# Comparing distance to the site's neighbours and change in volume per atom across point defects in crystals that contain silicon

The table below lists the distance to the site's neighbours and change in volume per atom of 10 point defects in crystals that contain silicon, and every value in it was calculated with PBEsol in the unnamed code.

| crystal | crystal structure | defect | mean distance to neighbours (Å) | change in volume (%) |
|---|---|---|---|---|
| TaV2MoSi4 | Pmm2 | 12.5% Zr | 2.8348 | 2.40 |
| Pd4SiGe3 | P2_1/m | 12.5% Au | 2.7770 | 1.98 |
| TiTaSi4 | Amm2 | Sc-doped, cell of 30 atoms | 2.6781 | 1.18 |
| ZrHfTi2Si8 | Cm | Nb-doped, cell of 24 atoms | 2.6879 | 0.60 |
| ZnCu2SiTe4 | I-42m | Ag-doped, cell of 32 atoms | 2.7040 | 0.36 |
| Ni2Pd2SiGe3 | Pm | Al-doped, cell of 32 atoms | 2.5728 | 0.26 |
| ZrTiCoSi2 | I-4m2 | Mn-doped, cell of 25 atoms | 3.0587 | −0.74 |
| HfTi3Si4 | Pm | W-doped, cell of 32 atoms | 2.6191 | −1.49 |
| CeRu2Si2 | I4/mmm | 25% Ni | 2.4100 | −2.18 |
| HfSiO4 | I4_1/amd | 25% V | 2.1138 | −2.62 |

There is a clear trend between the change in volume per atom and the distance to the site's neighbours. On the whole, the crystals with a larger change in volume per atom also show a larger distance to the site's neighbours. An exception can be found in Sc-doped TiTaSi4 and Mn-doped ZrTiCoSi2. With 1.18 %, Sc-doped TiTaSi4 has a larger change in volume per atom than Mn-doped ZrTiCoSi2 with −0.74 %, yet its distance to the site's neighbours (2.6781 Å) is smaller than the distance to the site's neighbours of Mn-doped ZrTiCoSi2 (3.0587 Å).

The mean change in volume per atom is −1.17 % for the 3 crystals that contain hafnium and 0.47 % for the crystals that remain. Of all the crystals listed, TaV2MoSi4 with 12.5% Zr has the largest change in volume per atom (2.40 %) and HfSiO4 with 25% V the smallest (−2.62 %).